**Films with (101) faces: mean nearest-neighbour distance and net spin moment per atom**

Each row is one of 14 films with (101) faces. The mean nearest-neighbour distance and net spin moment per atom come from calculations with PBE. The program was GPAW 26.7.0.

| crystal | crystal structure | film | mean nearest-neighbour distance (Å) | net moment per atom (μB) |
|---|---|---|---|---|
| CrSb2(101) | I4/mcm | 8.6 Å | 2.7489 | 0.8 |
| MnGa(101) | P4/mmm | 10.9 Å | 2.6335 | 1.3 |
| Mn2AlGa(101) | – | 9 Å, Al at the surface | 2.6228 | 1.4 |
| Mn2GaSn(101) | – | 9 Å, Sn at the surface | 2.6155 | 1.3 |
| SrFe2BiAs(101) | – | 8 Å, Bi at the surface | 2.5689 | 0.8 |
| KFe2As2(101) | I4/mmm | 3.6 Å | 2.5444 | 0.9 |
| LaMn2Si2(101) | I4/mmm | 11.3 Å | 2.5026 | 0.9 |
| CsMn2P2(101) | I4/mmm | 3.7 Å | 2.4884 | 1.3 |
| SrCo2As2(101) | I4/mmm | 7.5 Å | 2.4585 | 0.0 |
| LaCo2As2(101) | I4/mmm | 3.8 Å | 2.4108 | 0.2 |
| CaCo2As2(101) | I4/mmm | 7.5 Å | 2.4098 | 0.0 |
| Ce2TeO2(101) | I4/mmm | 3.9 Å | 2.3966 | 0.4 |
| Ga2NiSe4(101) | I-42m | 14.8 Å | 2.3820 | 0.3 |
| Co2B(101) | I4/mcm | 8.1 Å | 2.0678 | 0.7 |

The largest mean nearest-neighbour distance belongs to CrSb2(101), with 2.7489 Å. The smallest mean nearest-neighbour distance belongs to Co2B(101), with 2.0678 Å. On the whole, a crystal with a larger mean nearest-neighbour distance also has a larger net spin moment per atom. This is a tendency, not a law. CrSb2(101) and CsMn2P2(101) break the pattern. With 2.7489 Å against 2.4884 Å, CrSb2(101) has the larger mean nearest-neighbour distance. Its net spin moment per atom of 0.8 μB is smaller than the 1.3 μB of CsMn2P2(101). SrCo2As2(101) and Co2B(101) also break the pattern. SrCo2As2(101) has the larger mean nearest-neighbour distance, at 2.4585 Å against 2.0678 Å. Yet its net spin moment per atom is smaller: 0.0 μB against 0.7 μB.